### Crystals that contain nitrogen: calculated degree of spin polarisation near the Fermi level and maximum atomic spin moment

The degree of spin polarisation near the Fermi level and maximum atomic spin moment shown in the table for 20 crystals that contain nitrogen are not measured but computed, using PBE as implemented in CP2K 2026.2. While the other values are calculated, the mean atomic mass simply follows from the chemical formula of each crystal.

```
crystal	degree of spin polarisation (%)	max. spin moment of an atom (μB)	mean atomic mass (u)
TiCr3N4 (Pm-3m)	28	2.9	32
ZrVN2 (Pmm2)	37	0.7	43
Zr2CrN3 (I4/mmm)	4	3.2	46
RbMnCuN2 (P-4m2)	99	3.4	46
Fe4N (P-43m)	61	2.3	47
VBrN (Cmmm)	65	1.3	48
Ti2CrWN4 (P-3m1)	7	2.3	48
Fe2Ni2N (P4/mmm)	66	3.2	49
Mn3GaN (Pm-3m)	28	1.2	50
CoSnN2 (P3m1)	28	2.0	51
HfTiCrN3 (I4mm)	1	2.7	53
HfCr2CN2 (P3m1)	61	2.9	54
Cu2BrN (P3m1)	40	0.4	55
Fe3PdN (Pm-3m)	75	2.7	58
CdCo3N (Pm-3m)	60	1.2	61
Mn2Ni3Pd3N2 (P4mm)	45	4.6	63
HfCrN2 (P-3m1)	31	2.7	65
TaCrN2 (Pmm2)	45	0.9	65
Co3PbN (Pm-3m)	41	1.3	80
MnIr3N (Pm-3m)	3	4.6	129
```

RbMnCuN2 stands out with a degree of spin polarisation near the Fermi level of 99 %, the highest in the table, while the degree of spin polarisation near the Fermi level of HfTiCrN3, at 1 %, is the lowest. Knowing the mean atomic mass of a crystal in this table tells us little about its degree of spin polarisation near the Fermi level, since the two are not related in any evident way. A close similarity in mean atomic mass does not guarantee one in degree of spin polarisation near the Fermi level. HfTiCrN3 (53 u) and HfCr2CN2 (54 u) are a case in point, with a degree of spin polarisation near the Fermi level of 1 % and 61 %. Among the crystals in the table, 3 contain titanium. Their mean degree of spin polarisation near the Fermi level is 12 %, whereas the mean for the others is 46 %.